For 15 films that contain germanium, the table reports the mean nearest-neighbour distance and density of states near the Fermi level, computed at the PBEsol level in GPAW.

```
crystal           crystal structure                     film  mean nearest-neighbour distance (Å)  DOS within 0.2 eV of the Fermi level (states/eV per atom)
Ba6SiGe3Sb2(010)                  –   8 Å, Sb at the surface                               2.9959                                                      0.886
Hf2Ge(101)                   I4/mcm                   10.3 Å                               2.7416                                                      0.630
SrPtGe3(100)                   I4mm                    6.7 Å                               2.6267                                                      0.485
TaMoSi2Ge2(100)                C2/m                   12.2 Å                               2.6131                                                      0.588
TiGe2(001)                        –  11 Å, Ti at the surface                               2.6130                                                      0.714
TiNbGe2(100)                   Cmmm                    7.2 Å                               2.6092                                                      0.941
TaWSi3Ge(010)                  Amm2                    4.6 Å                               2.5581                                                      0.802
MnAlGe(001)                       –  12 Å, Al at the surface                               2.5564                                                      0.517
YCu2Ge2(100)                 I4/mmm                    4.0 Å                               2.5077                                                      0.307
MnAl2FeGe2(100)                   –   8 Å, Fe at the surface                               2.4485                                                      0.609
FeSiGe(010)                    Ima2                    8.5 Å                               2.3500                                                      0.620
Cu2GeSe3(010)                  Imm2                   11.7 Å                               2.3401                                                      0.132
Ni2SiGe(110)                   Pmm2                    9.0 Å                               2.3225                                                      0.271
Si4GeC(010)                    Imm2                    5.4 Å                               2.1457                                                      0.447
Si2GeC(100)                   P-4m2                   15.6 Å                               2.0628                                                      0.110
```

- Values of the density of states near the Fermi level lie between 0.110 states/eV per atom, for Si2GeC(100), and 0.941 states/eV per atom, for TiNbGe2(100).
- As a tendency, the density of states near the Fermi level is higher for crystals whose mean nearest-neighbour distance is larger.
- The tendency does not hold for Hf2Ge(101) and TiNbGe2(100). Although the mean nearest-neighbour distance of Hf2Ge(101) is larger (2.7416 Å compared with 2.6092 Å), its density of states near the Fermi level, 0.630 states/eV per atom, is lower than that of TiNbGe2(100), 0.941 states/eV per atom.
- FeSiGe(010) and Cu2GeSe3(010) differ little in the mean nearest-neighbour distance, at 2.3500 Å and 2.3401 Å, but their density of states near the Fermi level, 0.620 states/eV per atom and 0.132 states/eV per atom, is distinctly different.